## Minimum direct gaps of crystals of three elements, as calculated

For 20 crystals of three elements we calculated the minimum direct gaps with r2SCAN in Quantum ESPRESSO, and the table collects the results. Before any of this, the structures had already been relaxed with PBEsol. We didn't compute the mean atomic mass. It is set by the formula of each crystal.

| crystal | minimum direct gap (eV) | mean atomic mass (u) |
|---|---|---|
| SrCa2F6 (I4/mmm) | 7.92 | 31.3 |
| CsSrCl3 (Cm) | 5.92 | 65.4 |
| CsRbCl2 (P-3m1) | 5.52 | 72.3 |
| AlBN2 (P3m1) | 5.37 | 16.5 |
| Cs3BrCl2 (Immm) | 5.08 | 91.6 |
| LaScO3 (cubic perovskite) | 3.17 | 46.4 |
| TaNbO5 (Pmn2_1) | 3.13 | 50.6 |
| KNbO3 (P4mm) | 2.95 | 36.0 |
| Ca2RuH6 (Fm-3m) | 2.85 | 20.8 |
| Ag6ICl5 (Cmmm) | 2.84 | 79.3 |
| Ba3La2S6 (I4/mmm) | 2.60 | 80.2 |
| YNbO4 (P-4m2) | 2.56 | 41.0 |
| Ba2RuH6 (Fm-3m) | 2.43 | 42.4 |
| TaNbO5 (P2/m) | 2.21 | 50.6 |
| Ca2HN (P-3m1) | 2.10 | 23.8 |
| CsHgBr3 (P6_3mc) | 1.96 | 114.6 |
| Cs2PdC2 (P-3m1) | 1.90 | 79.3 |
| Rb2PdC2 (P-3m1) | 1.68 | 60.3 |
| Rb2PdBr4 (P4/mmm) | 1.55 | 85.3 |
| VAlC2 (P6_3mc) | 1.01 | 25.5 |

If you scan the minimum direct gap column, the top value belongs to SrCa2F6 with 7.92 eV and the bottom value to VAlC2 with 1.01 eV. Sorting by minimum direct gap tells you little about the mean atomic mass. The two don't follow each other in any obvious way in this set. For Ca2RuH6 and Ag6ICl5 the minimum direct gap is almost equal, 2.85 eV versus 2.84 eV. The mean atomic mass is not: 20.8 u versus 79.3 u.